**Point defects in crystals that contain arsenic, calculated distance to the site's neighbours and change in volume per atom**

This table holds calculated distance to the site's neighbours and change in volume per atom for 13 point defects in crystals that contain arsenic. The method was r2SCAN, and the program was the unnamed code.

| crystal | crystal structure | defect | mean distance to neighbours (Å) | change in volume (%) |
|---|---|---|---|---|
| AlGa2As2P | P3m1 | Sn-doped, cell of 24 atoms | 2.57 | 2.2 |
| RbZn4As3 | P4/mmm | 12.5% Ga | 2.57 | 2.0 |
| Al2GaAsP2 | I-4m2 | 5.56% Pb | 2.68 | 1.6 |
| Mg3SbAs | Pmm2 | In-doped, cell of 30 atoms | 3.08 | 1.5 |
| In6SbAs2P3 | P31m | 5.56% Pb | 2.77 | 1.4 |
| Y4ScAs5 | I4/m | Ca-doped, cell of 40 atoms | 2.96 | 1.2 |
| AlIn2As3 | P3m1 | Se-doped, cell of 48 atoms | 2.74 | 0.9 |
| La2Zn2SbAsO2 | P4mm | 6.25% Ga | 2.83 | 0.3 |
| CdGeAs2 | I-42d | S-doped, cell of 32 atoms | 2.56 | 0.2 |
| Cd2Sn2AsP3 | C2 | Al-doped, cell of 32 atoms | 2.42 | −0.7 |
| Ga2In2Sb3As | R3m | Si-doped, cell of 32 atoms | 2.63 | −0.9 |
| BeSnAs2 | I-42d | Si-doped, cell of 32 atoms | 2.41 | −1.9 |
| BaPd2As2 | I4/mmm | Y-doped, cell of 25 atoms | 3.39 | −2.8 |

Top of the range in distance to the site's neighbours: Y-doped BaPd2As2, 3.39 Å. Bottom: Si-doped BeSnAs2, 2.41 Å. In this set, the change in volume per atom does not follow the distance to the site's neighbours.